Exercise: volume per atom, band gap and effective electron mass for crystals that contain nitrogen

The table holds calculated volume per atom, band gap and effective electron mass for 11 crystals that contain nitrogen. The method was PBEsol, and the program was VASP. Unlike the other values, the mean atomic mass follows directly from the formula.

```json
[
  {"crystal": "GaInN2 (P-3m1)", "volume per atom (Å³)": 13.1, "band gap (eV)": 0.42, "mean atomic mass (u)": 53.1, "electron mass (mₑ)": 0.1},
  {"crystal": "ScIn2N3 (P3m1)", "volume per atom (Å³)": 15.1, "band gap (eV)": 0.68, "mean atomic mass (u)": 52.8, "electron mass (mₑ)": 0.1},
  {"crystal": "AlGa5N6 (P3m1)", "volume per atom (Å³)": 11.2, "band gap (eV)": 2.14, "mean atomic mass (u)": 38.3, "electron mass (mₑ)": 0.2},
  {"crystal": "ScGa3N4 (Pm)", "volume per atom (Å³)": 12.1, "band gap (eV)": 2.24, "mean atomic mass (u)": 38.8, "electron mass (mₑ)": 0.2},
  {"crystal": "LuScInN3 (I4mm)", "volume per atom (Å³)": 12.4, "band gap (eV)": 0.35, "mean atomic mass (u)": 62.8, "electron mass (mₑ)": 0.2},
  {"crystal": "As3N5 (Imm2)", "volume per atom (Å³)": 11.4, "band gap (eV)": 1.05, "mean atomic mass (u)": 36.9, "electron mass (mₑ)": 0.2},
  {"crystal": "Y4GaN5 (R-3m)", "volume per atom (Å³)": 13.3, "band gap (eV)": 0.46, "mean atomic mass (u)": 49.5, "electron mass (mₑ)": 0.3},
  {"crystal": "YAl2InN4 (R3m)", "volume per atom (Å³)": 10.9, "band gap (eV)": 1.15, "mean atomic mass (u)": 39.2, "electron mass (mₑ)": 0.5},
  {"crystal": "NaCNO (R3m)", "volume per atom (Å³)": 14.2, "band gap (eV)": 4.39, "mean atomic mass (u)": 16.3, "electron mass (mₑ)": 0.6},
  {"crystal": "CdN2 (Pna2_1)", "volume per atom (Å³)": 11.9, "band gap (eV)": 0.71, "mean atomic mass (u)": 46.8, "electron mass (mₑ)": 1.2},
  {"crystal": "ScBN2 (R3m)", "volume per atom (Å³)": 9.8, "band gap (eV)": 2.46, "mean atomic mass (u)": 20.9, "electron mass (mₑ)": 1.3}
]
```

NaCNO has the largest band gap in the table, 4.39 eV. The smallest band gap belongs to LuScInN3, with 0.35 eV. Crystals with a larger band gap mostly have a lower mean atomic mass.

The trend has exceptions. One is ScGa3N4. Its band gap is 2.24 eV, above the 1.05 eV of As3N5. But its mean atomic mass, 38.8 u, is higher than the 36.9 u of As3N5. The mean band gap is 0.65 eV for the 4 crystals that contain indium. For the others it is 1.92 eV. With PBEsol, calculated band gaps usually come out smaller than measured ones.